Exercise: shortest interatomic distance and volume per atom for crystals that contain iron

Below are 9 crystals that contain iron. For each one the shortest interatomic distance and volume per atom were calculated with PBE, using the unnamed plane-wave code.

```
crystal,structure,shortest distance (Å),volume per atom (Å³)
FePt,P4/mmm,2.696,14.03
FeS2,Pnnm,2.226,13.57
FeGe,P2_13,2.367,12.66
AlFe,CsCl type,2.490,11.88
FeNi3,Cu3Au type,2.506,11.13
FeSi,P2_13,2.275,11.00
Fe4N,Pm-3m,1.893,10.85
FeO,rock salt,2.155,10.01
Fe2O3,corundum,1.895,8.76
```

As a rule, the volume per atom is larger in the crystals whose shortest interatomic distance is larger. The rule is not strict. The trend fails for FeNi3 and FeS2. Their shortest interatomic distance values are 2.506 Å and 2.226 Å. Their volume per atom values are 11.13 Å³ and 13.57 Å³. The volume per atom of FeNi3 is smaller, although its shortest interatomic distance is larger. The volume per atom ranges from 8.76 Å³ for Fe2O3 to 14.03 Å³ for FePt.